Volume per atom and lattice parameter c across crystals of space group P6_3/mcm that contain germanium

Below you'll find volume per atom and lattice parameter c for 9 crystals of space group P6_3/mcm that contain germanium. These are calculated values. I used VASP with PBE. The mean atomic mass follows from the formula alone. The calculations don't give it.

| crystal | mean atomic mass (u) | volume per atom (Å³) | c (Å) |
|---|---|---|---|
| V5Ge3B | 54 | 12.8 | 4.94 |
| V3Fe2Ge3C | 55 | 12.3 | 5.00 |
| Cr3Ni2Ge3C | 56 | 11.8 | 5.06 |
| Ti3V2Ge3 | 58 | 15.2 | 5.06 |
| Co5Ge3C | 58 | 11.4 | 5.19 |
| Cr5CuGe3 | 60 | 13.2 | 4.99 |
| Cr3Mo2Ge3C | 64 | 13.4 | 5.26 |
| Zr3V2Ge3 | 74 | 17.4 | 5.26 |
| La5CoGe3 | 108 | 28.2 | 7.18 |

V5Ge3B has the smallest lattice parameter c here, 4.94 Å. At the other end is La5CoGe3, with 7.18 Å. If you sort by lattice parameter c, the mean atomic mass mostly rises along with it. A larger lattice parameter c tends to mean a higher mean atomic mass. The trend breaks for Cr3Ni2Ge3C and Cr5CuGe3. Their lattice parameters c are 5.06 Å and 4.99 Å, their mean atomic masses 56 u and 60 u. So Cr3Ni2Ge3C has the larger lattice parameter c but a lower mean atomic mass.